### Results for point defects in crystals that contain silicon: outward shift of the neighbours and defect formation energy

For 8 point defects in crystals that contain silicon, the outward shift of the neighbours and defect formation energy were calculated with PET-OMat-S, using UPET 0.3.1, and are collected in the table.

```
crystal       crystal structure                                                       defect  mean outward shift of neighbours (Å)  defect formation energy (eV)
Si2GeSn                    P3m1  Ge-on-Si antisite (next to 1 Ge and 3 Si), cell of 36 atoms                                  0.05                        −0.118
SiGe                         Cm            Si-on-Ge antisite (site 1 of 5), cell of 30 atoms                                 −0.04                        −0.047
Si5Ge2C3                   Imm2                   Si vacancy (site 2 of 3), cell of 29 atoms                                  0.06                         0.363
Ni3Pt5Si6Ge2                 Pm                   Si vacancy (site 6 of 6), cell of 31 atoms                                  0.02                         1.318
Si5Ge3Sn4                    Cm                   Si vacancy (site 1 of 5), cell of 35 atoms                                 −0.36                         1.399
Si4Ge3C                     R3m             C-on-Si antisite (site 2 of 4), cell of 32 atoms                                 −0.26                         1.615
Mg2SiSnN4                   I-4            Si-on-Mg antisite (site 2 of 2), cell of 40 atoms                                 −0.27                         1.908
YTaSi2O8                  I-4m2                   Si vacancy (site 1 of 2), cell of 35 atoms                                 −0.24                        10.797
```

Of the listed crystals, the Si vacancy in Si5Ge2C3 has the largest outward shift of the neighbours, at 0.06 Å, and the Si vacancy in Si5Ge3Sn4 the smallest, at −0.36 Å. Crystals with a higher defect formation energy mostly have a smaller outward shift of the neighbours. An exception is seen for the Si vacancy in YTaSi2O8 and the Si vacancy in Si5Ge3Sn4: the Si vacancy in YTaSi2O8 has the higher defect formation energy of the two (10.797 eV against 1.399 eV), yet its outward shift of the neighbours is larger (−0.24 Å against −0.36 Å).

The defect energies refer to the pure elements as the source and sink of exchanged atoms. The defects are neutral.